# Calculated mean nearest-neighbour distance and bulk modulus of crystals that contain tin

We calculated the mean nearest-neighbour distance and bulk modulus of 7 crystals that contain tin. The method was PET-MAD-S 1.6, and the program was UPET. The mean atomic mass comes from the formula alone, not from the calculations.

```
crystal              mean atomic mass (u)  mean nearest-neighbour distance (Å)  bulk modulus (GPa)
Sn2Sb2Te5 (P-1)                       124                                2.969                  24
Cu3AuSn4 (C2)                         108                                2.601                  84
CdCu2SnSe2S2 (Amm2)                    73                                2.390                  63
ZnSnSe2 (R-3m)                         86                                2.769                  63
Ge3SnTe4 (Pm-3m)                      106                                3.042                  44
Si4SnC5 (P3m1)                         29                                1.902                 196
CsRbSnI6 (F-43m)                      122                                3.158                  10
```

The bulk modulus is highest for Si4SnC5 (196 GPa) and lowest for CsRbSnI6 (10 GPa). As a rule, the bulk modulus is lower where the mean nearest-neighbour distance is larger. The rule does not always hold. Among the departures from this tendency is Cu3AuSn4. Its mean nearest-neighbour distance of 2.601 Å exceeds the 2.390 Å of CdCu2SnSe2S2, whereas its bulk modulus (84 GPa) is higher than the 63 GPa found for CdCu2SnSe2S2.